# Calculated density of states near the Fermi level and density, crystals that contain phosphorus

The table below lists the density of states near the Fermi level and density of 15 crystals that contain phosphorus, all calculated with rev-vdW-DF2 in VASP.

```
crystal    structure  DOS within 0.2 eV of the Fermi level (states/eV per atom)  density (g/cm³)
Fe2PBr          P3m1                                                        1.0             4.92
InBPN          P-6m2                                                        0.9             4.02
TiWP2Cl2       P-6m2                                                        0.8             5.84
Pt2AsPSe6         Cm                                                        0.6             7.10
NiSiP2Se6         C2                                                        0.5             4.69
Zn4P3           R-3m                                                        0.5             5.04
Ti2PTe2         R-3m                                                        0.5             5.85
MnWP2Br2       P-6m2                                                        0.4             5.44
Ga4P           P-43m                                                        0.4             4.98
CrPTe3          C2/m                                                        0.4             5.74
Nb2Mo2P3C       P3m1                                                        0.3             7.14
AlBP2           P3m1                                                        0.3             2.73
SnPbPF          Amm2                                                        0.2             6.72
BSbAsP           R3m                                                        0.2             5.30
AlBP2           Cmm2                                                        0.1             2.04
```

The density and the density of states near the Fermi level did not follow each other in any clear way here. Similar density did not mean similar density of states near the Fermi level here. For TiWP2Cl2 and CrPTe3 the density was 5.84 g/cm³ and 5.74 g/cm³, while the density of states near the Fermi level was 0.8 states/eV per atom and 0.4 states/eV per atom.